# Maximum gap near the Fermi level and change in volume per atom for a set of point defects in crystals that contain sulfur

Here are the maximum gap near the Fermi level and change in volume per atom I calculated for 11 point defects in crystals that contain sulfur, using r2SCAN+rVV10 as implemented in VASP 6.6.1.

| crystal | crystal structure | defect | max. gap near the Fermi level (eV) | change in volume (%) |
|---|---|---|---|---|
| Sn3SeS5 | P3m1 | Te-doped, cell of 36 atoms | 1.05 | 2.2 |
| Sb2Te2S | R3m | 12.5% Bi, +1.2% biaxial strain in the (0001) plane | 0.55 | 1.2 |
| PdGeS3 | C2/m | 25% Pt | 1.30 | 0.1 |
| Mo2TeSe2S | P3m1 | 12.5% Cl | 0.36 | 0.0 |
| PtS2 | CdI2 type | In-doped, cell of 27 atoms | 0.66 | -0.1 |
| Ge4Se3S | Pm | B-doped, cell of 32 atoms | 0.46 | -0.7 |
| Zn3Cd2S5 | R3m | Cu-doped, cell of 30 atoms | 1.65 | -0.9 |
| Ge2SeS | Pm | 25% As | 0.73 | -2.2 |
| ZrS2 | CdI2 type | Cd-doped, cell of 27 atoms | 1.18 | -2.8 |
| SnSeS | P3m1 | 12.5% Al | 0.72 | -4.4 |
| SnS2 | CdI2 type | 25% Li | 0.89 | -9.3 |

Te-doped Sn3SeS5 comes out with the largest change in volume per atom in the table (2.2 %), and SnS2 with 25% Li with the smallest change in volume per atom (-9.3 %). The maximum gap near the Fermi level and the change in volume per atom do not seem to be connected in any obvious way here. The mean change in volume per atom is -3.8 % for the 3 crystals that contain tin and -0.7 % for all the others.